**A look at entropy at 298 K, linear thermal expansion coefficient at 300 K, transverse speed of sound and elastic constant C12 in crystals of space group I4/mmm**

Calculations with PBEsol, run in VASP, supplied the entropy at 298 K, linear thermal expansion coefficient at 300 K, transverse speed of sound and elastic constant C12 of the 14 crystals of space group I4/mmm collected in the table below.

| crystal | entropy at 298 K (J/(K·mol of atoms)) | linear thermal expansion at 300 K (×10⁻⁶/K) | transverse speed of sound (km/s) | C12 (GPa) |
|---|---|---|---|---|
| ZrTi3H8 | 9.6 | 5.61 | 2.423 | 157.24 |
| Cs2HgO2 | 44.1 | 30.66 | 1.274 | 16.29 |
| CaCo2Ge2 | 29.1 | 11.11 | 3.230 | 71.89 |
| NbW2 | 31.1 | 4.69 | 2.797 | 179.62 |
| KCu2Se2 | 41.1 | 24.62 | 1.748 | 18.02 |
| CaRu2As2 | 31.2 | 10.88 | 2.909 | 94.44 |
| LiNi2P2 | 24.7 | 11.83 | 3.085 | 63.05 |
| TaW2 | 33.0 | 4.71 | 2.632 | 189.71 |
| Al | 26.9 | 19.45 | 3.401 | 55.47 |
| La2Bi | 51.1 | 11.18 | 1.911 | 34.77 |
| Sc3AlN4 | 15.7 | 11.36 | 6.215 | 111.55 |
| SrAg2Si2 | 35.0 | 14.92 | 2.787 | 33.54 |
| NbMo2 | 28.1 | 4.97 | 3.268 | 154.27 |
| LaOs2Si2 | 30.1 | 6.66 | 2.769 | 104.72 |

- As a rule, crystals with a larger linear thermal expansion coefficient at 300 K here have a lower elastic constant C12, though the pattern is not without exceptions.
- LiNi2P2 and La2Bi go against the tendency: LiNi2P2 has the larger linear thermal expansion coefficient at 300 K of the two (11.83 ×10⁻⁶/K against 11.18 ×10⁻⁶/K), while its elastic constant C12 is higher (63.05 GPa against 34.77 GPa).
- The highest elastic constant C12 in the table belongs to TaW2, at 189.71 GPa, while Cs2HgO2 sits at the other end with 16.29 GPa.
- With a linear thermal expansion coefficient at 300 K of 11.18 ×10⁻⁶/K for La2Bi and 11.36 ×10⁻⁶/K for Sc3AlN4, the two crystals are nearly matched, but their elastic constant C12 is not, at 34.77 GPa and 111.55 GPa.